Crystals that contain nitrogen, calculated densities

Calculated with BLYP in VASP 6.6.1: densities for 13 crystals that contain nitrogen. Mean atomic mass is not a calculated result. It follows from the formula.

\begin{tabular}{lrrr}
\hline
crystal & structure & density (g/cm³) & mean atomic mass (u) \\
\hline
TaN & NiAs type & 14.27 & 97 \\
TaN & rock salt & 14.43 & 97 \\
PbHNO4 & P1 & 4.53 & 41 \\
GaN & wurtzite & 5.69 & 42 \\
Li2RuN2 & P-3m1 & 5.15 & 29 \\
Ca2MgN2 & C2/m & 2.16 & 26 \\
GaN & rock salt & 6.84 & 42 \\
BN & zinc blende & 3.40 & 12 \\
AlN & wurtzite & 3.15 & 20 \\
HfN & zinc blende & 10.49 & 96 \\
PbHNO4 & P2\_1/m & 4.35 & 41 \\
Si3N4 & P-43m & 3.23 & 20 \\
GaN & zinc blende & 5.69 & 42 \\
\hline
\end{tabular}

On the whole, density follows mean atomic mass: the higher the mean atomic mass, the higher the density, with exceptions. Compare Ca2MgN2 and BN. Ca2MgN2 has a higher mean atomic mass (26 u vs 12 u), but its density is lower: 2.16 g/cm³ vs 3.40 g/cm³. The lower density of Ca2MgN2 comes from a larger volume per atom (20.4 Å³, against 6.1 Å³ for BN), which more than makes up for its heavier atoms. Density spans from 2.16 g/cm³ for Ca2MgN2 to 14.43 g/cm³ for TaN (rock salt).